Computed transverse speed of sound, elastic constant C33 and elastic constant C11 of crystals of space group R-3m

The table lists transverse speed of sound, elastic constant C33 and elastic constant C11 for 9 crystals of space group R-3m. All values were calculated with SevenNet-l3i5 in SevenNet. Not every crystal listed here is known to be makeable. Some exist only as calculated structures.

| crystal | transverse speed of sound (km/s) | C33 (GPa) | C11 (GPa) |
|---|---|---|---|
| TaCrC2 | 3.50 | 427.7 | 503 |
| Zr4HfN5 | 3.83 | 362.4 | 406 |
| Zr4SiO10 | 3.06 | 318.7 | 292 |
| Mg2AlGa3O8 | 4.03 | 304.9 | 289 |
| Ta2BP | 2.42 | 234.0 | 284 |
| CaLi2Mn3O8 | 3.50 | 101.4 | 203 |
| GeSb2Te2Se2 | 1.41 | 61.3 | 67 |
| Ba2CuO2F | 1.55 | 44.1 | 64 |
| Cs2LiLuCl6 | 1.44 | 34.7 | 27 |

At 4.03 km/s, Mg2AlGa3O8 has the highest transverse speed of sound in the table. At the other end stands GeSb2Te2Se2, with 1.41 km/s. A higher elastic constant C33 mostly goes with a higher transverse speed of sound. This is a tendency, not a strict rule. One exception is TaCrC2. Its elastic constant C33 of 427.7 GPa exceeds the 304.9 GPa of Mg2AlGa3O8. Its transverse speed of sound, 3.50 km/s, is nevertheless lower than the 4.03 km/s of Mg2AlGa3O8.